This table gives the minimum direct gap, ionisation energy and electron affinity for 7 films with (11-20) faces. The values come from calculations with revTPSS, done in VASP. The crystal structures had been relaxed with r2SCAN before these calculations.

| crystal | crystal structure | film | minimum direct gap (eV) | ionisation energy (eV) | electron affinity (eV) |
|---|---|---|---|---|---|
| MgHgTe2(11-20) | R3m | 4.6 Å | 2.1 | 5.5 | 3.41 |
| AgHF2(11-20) | R-3m | 9.2 Å | 1.9 | 5.7 | 3.74 |
| AlP(11-20) | wurtzite | 11.6 Å | 1.9 | 5.8 | 3.89 |
| NaTaN2(11-20) | R-3m | 9.3 Å | 1.6 | 3.8 | 2.15 |
| B3SbAs2(11-20) | P3m1 | 3.5 Å | 1.5 | 5.2 | 4.09 |
| Sn3TeSe2(11-20) | P-3m1 | 4.4 Å | 1.4 | 4.7 | 3.59 |
| LiBC(11-20) | P6_3/mmc | 8.2 Å | 1.3 | 4.5 | 3.21 |

Of all crystals in the table, AlP(11-20) has the highest ionisation energy, at 5.8 eV. The lowest ionisation energy belongs to NaTaN2(11-20), at 3.8 eV. The electron affinity and the ionisation energy tend to rise together. Where the electron affinity is larger, the ionisation energy is mostly higher too. The tendency fails for B3SbAs2(11-20) and AgHF2(11-20). Of the two, B3SbAs2(11-20) has the larger electron affinity, with 4.09 eV against 3.74 eV. But the ionisation energy of B3SbAs2(11-20) is lower: 5.2 eV against 5.7 eV.